Below are the transverse speed of sound and shear modulus of 11 crystals that contain platinum, obtained from LDA calculations in GPAW.

| crystal | transverse speed of sound (km/s) | shear modulus (GPa) |
|---|---|---|
| HfPt (CsCl type) | 1.312 | 30.6 |
| Li2Pt (P6/mmm) | 1.954 | 34.4 |
| BaCaPt3O8 (R3m) | 2.158 | 38.6 |
| ScPt (CsCl type) | 1.945 | 44.9 |
| YPtSb (half-Heusler) | 2.362 | 55.5 |
| YSc3Pt4Sb4 (P-43m) | 2.466 | 60.0 |
| ScPtSb (half-Heusler) | 2.490 | 60.9 |
| AlCuPt (Imm2) | 2.363 | 67.6 |
| HfPtSi (half-Heusler) | 2.429 | 72.8 |
| InPt3 (Cu3Au type) | 2.029 | 77.1 |
| TaPt (Pmma) | 2.509 | 125.9 |

Crystals with a higher transverse speed of sound tend to have a higher shear modulus as well. One departure from this trend concerns YSc3Pt4Sb4 and InPt3. Although the transverse speed of sound of YSc3Pt4Sb4 is higher (2.466 km/s versus 2.029 km/s), its shear modulus is lower (60.0 GPa versus 77.1 GPa).